**Volume per atom and band gap of crystals of space group Fm-3m**

We calculated volume per atom and band gap for 18 crystals of space group Fm-3m with r2SCAN, running GPAW. The values follow. Some of these crystals exist only on paper, and calculations like these do not tell whether all of them can be made.

| crystal | volume per atom (Å³) | band gap (eV) |
|---|---|---|
| Y6AlGaC2 | 23.06 | 0.0 |
| CdAu3 | 18.32 | 0.0 |
| Cs2NaAgF6 | 17.46 | 0.0 |
| TaNbCo6 | 11.74 | 0.0 |
| Cs2WBr6 | 34.71 | 0.0 |
| CaV2O6 | 11.34 | 0.2 |
| Tl3SbBr6 | 39.59 | 1.0 |
| Zn2FeH6 | 6.67 | 2.6 |
| Cs2NaAlH6 | 15.83 | 2.7 |
| Rb2PdF6 | 17.39 | 2.8 |
| Ba2MgTeO6 | 13.48 | 3.0 |
| Sr2ZnWO6 | 12.54 | 3.2 |
| Cs2NaSbCl6 | 31.23 | 3.4 |
| Cs2LiLuCl6 | 28.18 | 5.9 |
| Na3YF6 | 16.11 | 6.1 |
| Cs2GeF6 | 20.17 | 7.3 |
| Na2LiAlF6 | 10.67 | 7.7 |
| RbKMg2F6 | 13.04 | 8.3 |

No clear link between volume per atom and band gap appears here. At the ends of the volume per atom range stand Zn2FeH6, with 6.67 Å³, and Tl3SbBr6, with 39.59 Å³.